The mean nearest-neighbour distance and density of crystals that contain selenium

This table brings together 14 crystals that contain selenium and reports their mean nearest-neighbour distance and density, which we compute with SevenNet-0 in SevenNet 0.13.0. The mean atomic mass does not come from the calculations but follows directly from the formula.

```
crystal	structure	mean nearest-neighbour distance (Å)	density (g/cm³)	mean atomic mass (u)
CuBSe2	I-42d	2.1732	5.58	58.07
ZrSe2	P4_2/nmc	2.7874	5.78	83.06
LaAg2BiSe2O2	P4mm	2.5709	7.76	94.20
Cd2Pb3TeSe4	Cm	2.8979	7.50	128.99
Zn4TeSe2S	I-42m	2.4502	4.97	72.39
Ta2Se5	Cmmm	2.5090	6.10	108.11
MgCd4HgSeS5	Cm	2.5508	4.77	76.15
Zn6TeSeS4	P3m1	2.3971	4.53	60.59
CdSnSeS	P4/mmm	2.8631	5.84	85.54
Bi2Sb2Te3Se3	Pm	2.9030	6.47	128.12
ZnCdSe2	R3m	2.5362	5.22	83.93
MgZnSe2	Cm	2.5162	4.06	61.91
Cd4Hg4SeS7	Pm	2.5916	5.95	97.21
CaInAsSe	R3m	2.7402	3.89	77.20
```

At the top of the range in density stands LaAg2BiSe2O2 with 7.76 g/cm³. At the bottom stands CaInAsSe with 3.89 g/cm³. Crystals with a higher mean atomic mass tend to have a higher density as well. CaInAsSe and CuBSe2 run against this trend: CaInAsSe has the higher mean atomic mass (77.20 u against 58.07 u), yet its density is lower, 3.89 g/cm³ against 5.58 g/cm³. CaInAsSe has heavier atoms than CuBSe2 and is still the less dense crystal. Each atom occupies 32.9 Å³ on average, compared with 17.3 Å³, and this accounts for the difference.